Computed Young's modulus, bulk modulus, volume per atom and formation energy for crystals that contain oxygen

The table gives the Young's modulus, bulk modulus, volume per atom and formation energy calculated for 16 crystals that contain oxygen. The calculations were performed with SevenNet 0.13.0 at the SevenNet-l3i5 level.

```
crystal              Young's modulus (GPa)  bulk modulus (GPa)  volume per atom (Å³)  formation energy (eV/atom)
ZnCdCu2O4 (P4/mmm)                  129.97              159.30                 10.83                      -0.684
MgCd2Cu2HgO6 (Cm)                    49.55               94.07                 14.46                      -0.892
AlNO4 (P3_221)                       94.87               72.47                 10.70                      -1.002
HfSiGe2N4O2 (P1)                    107.58               78.69                 15.12                      -1.187
LiBiO3 (R-3)                         45.82               63.31                 13.07                      -1.195
MgCd3O4 (Pm-3m)                     132.85              130.04                 12.91                      -1.345
Al2CuS2O2 (Imma)                    110.60              101.15                 12.87                      -1.442
SiGeSnPbO8 (P2)                     194.78              177.96                 10.94                      -1.517
ScZn2GaIn2O8 (Pm)                   141.33              146.12                 12.60                      -1.910
La2TeSO2 (C2/m)                      78.51               71.83                 21.60                      -2.542
HfSnO4 (C2/m)                       122.95              164.25                 14.20                      -2.553
HfSi3O8 (Immm)                      332.55              245.55                  9.21                      -2.685
SrTi2PbO6 (Fm-3m)                   235.44              166.98                 12.38                      -2.716
Zr3GeO8 (Immm)                      221.74              193.15                 12.40                      -2.822
Ca2Ti2O5 (P4/mmm)                   160.13              129.25                 12.33                      -2.889
Ba4Zr3HfO12 (Im-3m)                 226.57              150.73                 15.27                      -3.269
```

A higher Young's modulus is generally accompanied by a higher bulk modulus, although the trend is not strict. An exception is found for Ca2Ti2O5 and HfSnO4. The Young's modulus of Ca2Ti2O5 is higher (160.13 GPa against 122.95 GPa), yet its bulk modulus is lower (129.25 GPa against 164.25 GPa). Of all entries, HfSi3O8 shows the highest bulk modulus (245.55 GPa) and LiBiO3 the lowest (63.31 GPa).